### Results for crystals that contain silicon: minimum optical phonon frequency and shear modulus

Each of the 13 crystals that contain silicon in the table was calculated with MACE-MPA-0 in MACE, and the columns give the resulting minimum optical phonon frequency and shear modulus.

```
crystal	min. optical phonon at Γ (cm⁻¹)	shear modulus (GPa)
MoSiGe (Cm)	155.32	149.8
HfSi2GeO8 (P-1)	100.44	144.0
Hf2SiGeO8 (Pm)	91.94	109.9
CrFeSiGe (P2_1)	106.10	83.5
Hf3Nb3Si2 (R32)	79.13	76.8
Ti3Co3SiGe2 (P-62m)	80.93	71.1
TaSiC2 (Pm)	47.80	62.2
WSiC2 (I-42d)	103.85	61.5
Ni2Pd4Si3 (Amm2)	75.80	57.7
Zr2SiPb (Pmn2_1)	62.33	42.9
Ba2CrSi2O8 (P4bm)	43.80	33.9
Si5Ge5Sn2 (P3m1)	37.33	32.3
Co3PtRuSi10 (Imm2)	50.50	29.5
```

Most crystals with a higher minimum optical phonon frequency also show a higher shear modulus, although the pattern is not strict. Against this tendency, WSiC2 combines a higher minimum optical phonon frequency than Hf3Nb3Si2 (103.85 cm⁻¹ against 79.13 cm⁻¹) with a shear modulus that is lower (61.5 GPa against 76.8 GPa). CrFeSiGe and HfSi2GeO8 also break the tendency: CrFeSiGe has the higher minimum optical phonon frequency, 106.10 cm⁻¹ compared with 100.44 cm⁻¹, while its shear modulus of 83.5 GPa is lower than the 144.0 GPa of HfSi2GeO8.